GPAW calculations with rSCAN give the volume per atom and minimum direct gap of the 6 crystals with the half-Heusler structure listed here. Unlike the other columns, the mean atomic mass is fixed by the formula alone.

```
crystal  volume per atom (Å³)  minimum direct gap (eV)  mean atomic mass (u)
TaIrGe                  17.80                      2.0                148.60
ScPtSb                  21.37                      1.1                120.60
TiPtSi                  16.86                      2.1                 90.34
YNiSb                   21.05                      1.3                 89.79
VFeSb                   15.86                      1.2                 76.18
TiSeO                   15.36                      0.8                 47.61
```

Where the volume per atom is larger, the mean atomic mass is usually higher too. Compared with TaIrGe, ScPtSb has a larger volume per atom, 21.37 Å³ against 17.80 Å³, but a lower mean atomic mass, 120.60 u against 148.60 u.